The table below lists the maximum atomic spin moment and gap between filled and empty levels of 12 point defects in crystals that contain sulfur, all calculated with r2SCAN in VASP. Structural relaxation was done separately, with PBEsol, before the properties were calculated.

| crystal | crystal structure | defect | max. spin moment of an atom (μB) | gap between filled and empty levels (eV) |
|---|---|---|---|---|
| ZnS | P6_3mc | 12.5% N | 0.58 | 0.00 |
| Sn3Se5S | – | Bi-doped, sheet, cell of 27 atoms | 0.21 | 0.00 |
| In4SnS8 | R3m | P-doped, cell of 26 atoms | 0.30 | 0.00 |
| Mg5SeS4 | I-4m2 | 12.5% P | 0.32 | 0.00 |
| CaS | rock salt | 12.5% P | 0.32 | 0.00 |
| FeH2SO5 | C2/c | Fe-on-S antisite, cell of 36 atoms | 4.11 | 0.03 |
| LiAlS2 | P3m1 | Sn-doped, cell of 36 atoms | 0.24 | 0.24 |
| MgZnCd2S4 | P3m1 | Sb-doped, cell of 32 atoms | 0.29 | 0.34 |
| In4Se3S | – | 6.25% Cd, sheet | 0.14 | 0.38 |
| MgCdSeS | R3m | P-doped, cell of 28 atoms | 0.29 | 0.46 |
| CrAuS2 | R-3m | S vacancy, cell of 31 atoms | 2.99 | 0.92 |
| NaCrS2 | R-3m | Co-doped, cell of 28 atoms | 3.02 | 1.66 |

Knowing the gap between filled and empty levels of a crystal in this table does not allow a reliable guess at its maximum atomic spin moment.